The numbers below are calculated, not measured: effective electron mass and lattice parameter a for 6 crystals of space group Cmmm that contain sulfur, obtained with PBEsol in VASP.

```
crystal	electron mass (mₑ)	a (Å)
Rb2Pt3Se2S2	0.76	6.4645
WSO6	0.56	6.9506
Mg3ZnS2O2	0.35	7.0032
Mg3ZnS4	0.27	7.2628
Ca8Bi4SO	0.23	6.9087
NaBiS2	0.14	8.0940
```

The effective electron mass ranges from 0.14 mₑ for NaBiS2 up to 0.76 mₑ for Rb2Pt3Se2S2. On the whole, lattice parameter a and effective electron mass move in opposite directions here. Where the lattice parameter a is larger, the effective electron mass is usually smaller. For Mg3ZnS2O2 and Ca8Bi4SO, the lattice parameter a is 7.0032 Å and 6.9087 Å, and the effective electron mass is 0.35 mₑ and 0.23 mₑ. Here the crystal with the larger lattice parameter a has the larger effective electron mass, against the tendency. The lattice parameter a hardly separates WSO6 (6.9506 Å) from Ca8Bi4SO (6.9087 Å), but the effective electron mass does: 0.56 mₑ for the first and 0.23 mₑ for the second.